The table below lists the density of states near the Fermi level and maximum atomic spin moment of 7 point defects in crystals that contain indium. All values were calculated with r2SCAN in the unnamed code.

```
crystal   crystal structure                                      defect  DOS within 0.4 eV of the Fermi level (states/eV per atom)  max. spin moment of an atom (μB)
MnInCu4              P6_3mc         Mn-on-In antisite, cell of 36 atoms                                                       0.34                              4.31
InNi              CsCl type                                      25% Co                                                       0.37                              1.54
In                   I4/mmm  middle pair of V dopants, cell of 32 atoms                                                       0.47                              2.98
InP               rock salt                                    12.5% Fe                                                       0.51                              3.38
In4Co7Au               P2/m                  Al-doped, cell of 24 atoms                                                       0.68                              2.21
In2Ni9Sb             P4/mmm  Ni vacancy (site 4 of 4), cell of 47 atoms                                                       0.72                              0.41
InNi3            Cu3Au type                  Mn-doped, cell of 32 atoms                                                       0.74                              3.74
```

Knowing the density of states near the Fermi level of a crystal here does not say much about its maximum atomic spin moment. Of the crystals in the table, the Mn-on-In antisite in MnInCu4 has the largest maximum atomic spin moment, at 4.31 μB, and the Ni vacancy in In2Ni9Sb has the smallest maximum atomic spin moment, at 0.41 μB.